For 14 crystals of space group I-4m2 that contain sulfur, the mean nearest-neighbour distance and elastic constant C33 were calculated with PBEsol. The calculations were run in the unnamed plane-wave code, and the results are collected in the table below.

| crystal | mean nearest-neighbour distance (Å) | C33 (GPa) |
|---|---|---|
| Mg5Te4S | 2.6942 | 43 |
| Zn3Cd2SeS4 | 2.3997 | 92 |
| MgHg4S5 | 2.5151 | 68 |
| Mg2Zn2CdS5 | 2.3857 | 86 |
| Zn3Be2SeS4 | 2.2322 | 123 |
| Cd3Hg2SeS4 | 2.5425 | 70 |
| Mg2Zn3SeS4 | 2.3763 | 91 |
| ZrHfSi2S8 | 2.2064 | 234 |
| Zn5Se2S3 | 2.3589 | 98 |
| Hg5Se2S3 | 2.5798 | 66 |
| In2CuAsS2 | 2.4279 | 84 |
| ZnHg4S5 | 2.4823 | 79 |
| CdHg4S5 | 2.5378 | 71 |
| Cd5Se2S3 | 2.5579 | 69 |

Where the elastic constant C33 is higher, the mean nearest-neighbour distance is mostly smaller. The tendency does not hold for Cd3Hg2SeS4 and MgHg4S5: Cd3Hg2SeS4 has the higher elastic constant C33, 70 GPa against 68 GPa, but a larger mean nearest-neighbour distance, 2.5425 Å against 2.5151 Å. The elastic constant C33 ranges from 43 GPa for Mg5Te4S to 234 GPa for ZrHfSi2S8.

These calculations say nothing about whether every crystal listed can be made. Some of the crystals exist only on paper.